Calculated with MACE-MPA-0+D3(BJ) in MACE 0.3.16, the Young's modulus and Debye temperature of 9 crystals of space group Cm that contain oxygen are collected in the table below.

| crystal | Young's modulus (GPa) | elastic Debye temperature (K) |
|---|---|---|
| CdSn5O6 | 44.7 | 209 |
| Y4S5O | 66.3 | 294 |
| Mg2Zn3CdO6 | 93.8 | 379 |
| Mg3Zn2CdO6 | 95.8 | 401 |
| AlIn3O6 | 123.3 | 397 |
| LaLuY2O6 | 125.5 | 359 |
| Sc2SiGeO7 | 156.2 | 575 |
| Mg2TiSiO6 | 168.2 | 643 |
| Ba2SrTi3O9 | 173.3 | 493 |

In most pairs, the crystal with the higher Young's modulus also has the higher Debye temperature. Compare LaLuY2O6 with Mg3Zn2CdO6: the Young's modulus is 125.5 GPa against 95.8 GPa, while the Debye temperature is 359 K against 401 K, so LaLuY2O6 has the lower Debye temperature despite the higher Young's modulus. Ba2SrTi3O9 has the highest Young's modulus, 173.3 GPa, while CdSn5O6 has the lowest, 44.7 GPa. Of the crystals listed, 3 contain cadmium. Their mean Young's modulus is 78.1 GPa, while that of the others is 135.5 GPa. Some of these crystals exist only on paper, and calculations of this kind do not show which can be made.